Below are 9 crystals that contain magnesium. Their mean nearest-neighbour distance, band gap and density come from calculations with PBE, run in VASP 6.6.1.

\begin{tabular}{lrrr}
\hline
crystal & mean nearest-neighbour distance (Å) & band gap (eV) & density (g/cm³) \\
\hline
MgInPd2 (Heusler) & 2.8112 & 0.00 & 8.54 \\
MgAg3 (Cmmm) & 2.8960 & 0.00 & 7.96 \\
LiMgInNi (F-43m) & 2.7483 & 0.00 & 5.32 \\
Mg2CdSe3 (P-3m1) & 2.7804 & 0.86 & 5.04 \\
Mg2HgSe2S (Imm2) & 2.5577 & 1.12 & 4.53 \\
MgCdSe2 (P6\_3mc) & 2.6203 & 1.26 & 4.31 \\
Mg3Zn3As4 (P-42m) & 2.6083 & 0.00 & 4.21 \\
Mg2ZnAsP (P3m1) & 2.5910 & 0.65 & 3.74 \\
Mg7ZnS8 (P3m1) & 2.4301 & 3.12 & 2.25 \\
\hline
\end{tabular}

For most crystals here, the mean nearest-neighbour distance and the density change in the same direction. A larger mean nearest-neighbour distance usually comes with a higher density. The tendency does not hold everywhere. Take Mg3Zn3As4 and Mg2HgSe2S. The mean nearest-neighbour distance of Mg3Zn3As4 is 2.6083 Å and that of Mg2HgSe2S is 2.5577 Å, so Mg3Zn3As4 has the larger mean nearest-neighbour distance. Even so, the density of Mg3Zn3As4 is lower than that of Mg2HgSe2S, 4.21 g/cm³ compared with 4.53 g/cm³.

The density is highest for MgInPd2 (8.54 g/cm³) and lowest for Mg7ZnS8 (2.25 g/cm³). For the density, a mean of 3.40 g/cm³ holds for the 3 crystals that contain zinc, and a mean of 5.95 g/cm³ for the others.